The following table holds 6 crystals of space group P-3m1 that contain oxygen. For each of them the minimum direct gap and Poisson's ratio were calculated with rev-vdW-DF2, and the program used was VASP.

| crystal | minimum direct gap (eV) | Poisson's ratio |
|---|---|---|
| Cd3H4O5 | 0.86 | 0.34 |
| Zn3H4O5 | 1.75 | 0.30 |
| CdH2O2 | 1.98 | 0.29 |
| CaH2O2 | 4.20 | 0.25 |
| Mg3H4O5 | 3.91 | 0.22 |
| MgH2O2 | 4.41 | 0.19 |

The Poisson's ratio is highest for Cd3H4O5, at 0.34, and lowest for MgH2O2, at 0.19. In most of the table, the Poisson's ratio falls as the minimum direct gap rises, so that a larger minimum direct gap tends to come with a lower Poisson's ratio. CaH2O2 and Mg3H4O5 go against the tendency. Although the minimum direct gap of CaH2O2 is larger (4.20 eV versus 3.91 eV), its Poisson's ratio is higher than that of Mg3H4O5 (0.25 versus 0.22).